# Crystals that contain titanium: calculated density of states near the Fermi level and net spin moment per atom

Listed below are the density of states near the Fermi level and net spin moment per atom of 11 crystals that contain titanium. All values were calculated at the WC level, with Quantum ESPRESSO used throughout. The geometries used were obtained from a preceding relaxation with PBE.

\begin{tabular}{lrrr}
\hline
crystal & structure & DOS within 0.2 eV of the Fermi level (states/eV per atom) & net moment per atom (μB) \\
\hline
TiNbO4 & P-4m2 & 0.670 & 0.15 \\
TiAlNiCu & P4mm & 0.838 & 0.13 \\
TiW3CN3 & P3m1 & 0.520 & 0.01 \\
LiTiPbH6 & F-43m & 0.412 & 0.05 \\
BaLiTiH6 & F-43m & 0.691 & 0.11 \\
Ti4CrN5 & R-3m & 0.434 & 0.21 \\
HfTiCr2N4 & P2/m & 0.257 & 0.51 \\
KTiS2 & R-3m & 0.433 & 0.24 \\
LaYTi2O6 & Pm & 0.291 & 0.20 \\
Ti6CoCu & P-6m2 & 1.376 & 0.00 \\
CaTiBePb2 & P4/nmm & 0.979 & 0.00 \\
\hline
\end{tabular}

The net spin moment per atom and the density of states near the Fermi level are found to change in opposite directions in most cases. TiNbO4 goes against this: its net spin moment per atom is larger than that of LiTiPbH6 (0.15 μB against 0.05 μB), yet its density of states near the Fermi level is higher (0.670 states/eV per atom against 0.412 states/eV per atom). A further exception is observed for TiAlNiCu and TiW3CN3: the net spin moment per atom of TiAlNiCu is larger (0.13 μB against 0.01 μB), but its density of states near the Fermi level is higher than that of TiW3CN3 (0.838 states/eV per atom against 0.520 states/eV per atom). A mean net spin moment per atom of 0.24 μB is obtained for the 3 crystals that contain nitrogen, compared with 0.11 μB for the rest.